**Results for crystals of three elements: volume per atom, formation energy and basal-plane lattice thermal conductivity at 300 K**

We calculated the volume per atom, formation energy and basal-plane lattice thermal conductivity at 300 K of 9 crystals of three elements. The calculations used PBEsol and were run in VASP. The mean atomic mass column is not computed. It is fixed by the chemical formula.

\begin{tabular}{lrrrr}
\hline
crystal & volume per atom (Å³) & formation energy (eV/atom) & mean atomic mass (u) & basal-plane lattice thermal conductivity at 300 K (W/(m K)) \\
\hline
Ga2InN3 (P3m1) & 12.7 & -0.3521 & 49 & 81.17 \\
Ga3AlAs4 (P3m1) & 22.8 & -0.3343 & 67 & 31.28 \\
Al3SbP2 (I-4m2) & 23.1 & -0.3599 & 44 & 30.51 \\
CdPbP2 (I-42d) & 26.5 & 0.1226 & 95 & 14.23 \\
GaInSb2 (P-4m2) & 31.6 & -0.0839 & 107 & 12.57 \\
LiGaO2 (I4\_1/amd) & 8.7 & -2.0516 & 27 & 9.09 \\
CdHgS2 (P-4m2) & 25.2 & -0.3941 & 94 & 2.32 \\
CsLaTe2 (R-3m) & 41.7 & -1.4615 & 132 & 1.81 \\
KInTe2 (I4/mcm) & 33.3 & -0.6747 & 102 & 0.79 \\
\hline
\end{tabular}

Crystals with a higher basal-plane lattice thermal conductivity at 300 K mostly have a smaller volume per atom. Al3SbP2 and LiGaO2 go against this. Al3SbP2 has a higher basal-plane lattice thermal conductivity at 300 K (30.51 W/(m K) against 9.09 W/(m K)), yet its volume per atom is larger (23.1 Å³ against 8.7 Å³). The basal-plane lattice thermal conductivity at 300 K ranges from 0.79 W/(m K) for KInTe2 to 81.17 W/(m K) for Ga2InN3.